Table of band gaps for crystals that contain selenium

We ran HSE06 calculations in VASP 6.6.1 for 11 crystals that contain selenium. The table shows the resulting band gaps. The crystal structures were relaxed beforehand with PBEsol. The mean atomic mass is not a calculated result. It follows from the formula.

\begin{tabular}{lrr}
\hline
crystal & band gap (eV) & mean atomic mass (u) \\
\hline
PdPtTe2Se2 (P2/m) & 0.0 & 119 \\
In8CdHgSb8Se2 (Cm) & 0.2 & 118 \\
Sb2Te2Se (C2/m) & 0.3 & 116 \\
Pb5Se3S2 (Fmmm) & 0.7 & 134 \\
ZnSe (P6\_3/mmc) & 1.1 & 72 \\
Zn4TeSe3 (P3m1) & 1.6 & 78 \\
Zn2Cd4Se3S3 (P3m1) & 1.8 & 76 \\
GeSe2 (I-42d) & 2.3 & 77 \\
ZrHfSe2S2 (C2) & 2.5 & 82 \\
MgScSe2I (I-4m2) & 2.7 & 71 \\
LiGaSe2 (I-42d) & 3.2 & 59 \\
\hline
\end{tabular}

The band gap ranges from 0.0 eV for PdPtTe2Se2 to 3.2 eV for LiGaSe2. On the whole, the mean atomic mass is lower in crystals whose band gap is larger. An example against the trend: ZrHfSe2S2 has a band gap of 2.5 eV, ZnSe one of 1.1 eV. The mean atomic mass of ZrHfSe2S2 is 82 u, which is higher than 72 u for ZnSe. 3 crystals in the table contain tellurium. Their mean band gap is 0.6 eV, compared with 1.8 eV for the remaining ones.